The table lists density of states near the Fermi level and work function for 16 films that contain tantalum. All values were calculated with PW91 in VASP 6.6.1. All crystal structures come from an earlier relaxation with PBEsol.

<table>
<tr><th>crystal</th><th>crystal structure</th><th>film</th><th>DOS within 0.2 eV of the Fermi level (states/eV per atom)</th><th>work function (eV)</th></tr>
<tr><td>Ta2MnB6(11-20)</td><td>–</td><td>9 Å, Mn at the surface</td><td>0.28</td><td>5.36</td></tr>
<tr><td>Ta2MoB6(11-20)</td><td>–</td><td>9 Å, Mo at the surface</td><td>0.46</td><td>5.30</td></tr>
<tr><td>Ta3Mo3As2N4(10-10)</td><td>–</td><td>7 Å, As at the surface</td><td>0.58</td><td>4.87</td></tr>
<tr><td>TaB2(11-20)</td><td>–</td><td>9 Å, Ta at the surface</td><td>0.28</td><td>4.77</td></tr>
<tr><td>Ta2NbC3(10-11)</td><td>P-62m</td><td>10.0 Å</td><td>0.38</td><td>4.76</td></tr>
<tr><td>TiTaSi4(010)</td><td>Amm2</td><td>7.1 Å</td><td>0.46</td><td>4.68</td></tr>
<tr><td>Ta2NbB6(11-20)</td><td>–</td><td>9 Å, Nb at the surface</td><td>0.30</td><td>4.66</td></tr>
<tr><td>HfTa3Nb2(010)</td><td>–</td><td>14 Å, Hf at the surface</td><td>1.42</td><td>4.58</td></tr>
<tr><td>TiTa3Nb2(010)</td><td>–</td><td>14 Å, Ti at the surface</td><td>1.52</td><td>4.55</td></tr>
<tr><td>Ta3Nb2V(010)</td><td>–</td><td>14 Å, V at the surface</td><td>1.50</td><td>4.50</td></tr>
<tr><td>TaN(11-20)</td><td>WC type</td><td>10.2 Å</td><td>0.42</td><td>4.47</td></tr>
<tr><td>TaPbSe2(11-20)</td><td>P-6m2</td><td>5.1 Å</td><td>0.56</td><td>4.46</td></tr>
<tr><td>TaGe2Sb(11-20)</td><td>R3m</td><td>5.5 Å</td><td>0.60</td><td>4.38</td></tr>
<tr><td>TaWSi4(010)</td><td>Cmmm</td><td>11.9 Å</td><td>0.41</td><td>4.32</td></tr>
<tr><td>TaNbC2(11-20)</td><td>P-6m2</td><td>6.1 Å</td><td>0.46</td><td>3.82</td></tr>
<tr><td>TaC(001)</td><td>–</td><td>9 Å, Ta at the surface</td><td>0.31</td><td>3.54</td></tr>
</table>

A mean density of states near the Fermi level of 0.93 states/eV per atom holds for the 6 crystals that contain niobium. The remaining ones average 0.44 states/eV per atom. The density of states near the Fermi level and the work function show no clear relation in this table.